**Work function and density of states near the Fermi level of films that contain tantalum**

Work function and density of states near the Fermi level were calculated for 12 films that contain tantalum with RPBE in SIESTA and are collected below. Structures relaxed beforehand with PBEsol.

\begin{tabular}{lrrrr}
\hline
crystal & crystal structure & film & work function (eV) & DOS within 0.2 eV of the Fermi level (states/eV per atom) \\
\hline
TaAl3(100) & I4/mmm & 7.7 Å & 4.02 & 0.50 \\
Ta6Mo(001) & C2/m & 7.2 Å & 3.12 & 1.03 \\
Ta2NbSi6(001) & C222 & 6.6 Å & 3.90 & 0.82 \\
TaC(11-20) & WC type & 6.0 Å & 3.33 & 0.44 \\
ScTaC2(11-20) & R-3m & 6.3 Å & 3.04 & 0.18 \\
Ta2Se(100) & P4/nmm & 8.4 Å & 3.59 & 0.94 \\
TiTa(010) & Cmmm & 6.9 Å & 4.06 & 1.73 \\
Ta6Nb3C2N7(10-10) & – & 14 Å, C at the surface & 4.28 & 0.31 \\
Ti2TaAl3(110) & Pmmm & 4.6 Å & 4.14 & 1.35 \\
Ta2NbN3(10-10) & – & 14 Å, N at the surface & 4.26 & 0.39 \\
TaNbC2(100) & C2/m & 4.4 Å & 2.96 & 0.31 \\
Ta6Nb3P2N7(10-10) & – & 14 Å, P at the surface & 4.79 & 0.34 \\
\hline
\end{tabular}

Range of work function: from 2.96 eV for TaNbC2(100) to 4.79 eV for Ta6Nb3P2N7(10-10). Work function versus density of states near the Fermi level: no discernible pattern. Crystals that contain nitrogen: 3, mean work function 4.44 eV. All others: mean 3.57 eV.